**Films that contain germanium and their calculated minimum direct gap, electron affinity and surface energy**

The table lists the minimum direct gap, electron affinity and surface energy of 9 films that contain germanium. All values were calculated with LDA in Quantum ESPRESSO 7.5.

```
crystal         crystal structure    film  minimum direct gap (eV)  electron affinity (eV)  surface energy (J/m²)
GeSn2C(11-20)                 R3m   3.9 Å                    0.597                   4.285                   0.64
Ge3C(11-20)                  P3m1   3.6 Å                    0.439                   4.437                   0.55
SiGeN2O(010)                   Cc  11.2 Å                    2.459                   4.443                   2.08
Si2GeC(11-20)                P3m1   3.4 Å                    0.639                   4.467                   0.57
ZnGeN2(100)                Pna2_1  10.8 Å                    1.099                   4.660                   1.97
Si2Ge5C(11-20)               P3m1   9.4 Å                    0.279                   4.669                   0.96
GeO2(101)                  rutile   4.8 Å                    3.412                   5.103                   1.37
SiGeO4(100)                Pmn2_1   8.3 Å                    1.290                   5.808                   2.53
Ge3N4(0001)                P6_3/m   4.6 Å                    0.538                   5.873                   2.47
```

No crystal in the table has an electron affinity above that of Ge3N4(0001), which is 5.873 eV. None has an electron affinity below that of GeSn2C(11-20), which is 4.285 eV. In most cases, the crystal with the larger electron affinity also has the higher surface energy. Si2Ge5C(11-20) and SiGeN2O(010) go against this tendency. The electron affinity of Si2Ge5C(11-20) is larger, at 4.669 eV against 4.443 eV. Yet its surface energy is lower, at 0.96 J/m² against 2.08 J/m².